Below are calculated values of maximum gap near the Fermi level and change in volume per atom for 8 point defects in crystals that contain zirconium. All calculations used PBE in Quantum ESPRESSO.

| crystal | crystal structure | defect | max. gap near the Fermi level (eV) | change in volume (%) |
|---|---|---|---|---|
| Zr3HfO8 | P-42m | Ti-doped, cell of 24 atoms | 3.48 | -2.413 |
| ZrSi5C6 | R3 | 16.7% N | 1.13 | -0.326 |
| Ba2ZrPbO6 | P4/mmm | F-doped, cell of 40 atoms | 0.97 | 1.681 |
| ZrTi3O8 | C222 | Nb-doped, cell of 36 atoms | 2.35 | 1.170 |
| ZrMnO3 | R3c | Fe-doped, cell of 40 atoms | 0.83 | -0.433 |
| BaZrO3 | cubic perovskite | 4.17% As | 1.50 | 4.157 |
| ZrHfSi2O8 | I-4m2 | Bi-doped, cell of 36 atoms | 2.68 | 3.706 |
| Ba2SrZr3O9 | P-3m1 | La-doped, cell of 30 atoms | 3.30 | -0.356 |

Of all entries, BaZrO3 with 4.17% As has the largest change in volume per atom (4.157 %). The smallest belongs to Ti-doped Zr3HfO8 (-2.413 %). No clear relation between the maximum gap near the Fermi level and the change in volume per atom is apparent in these data.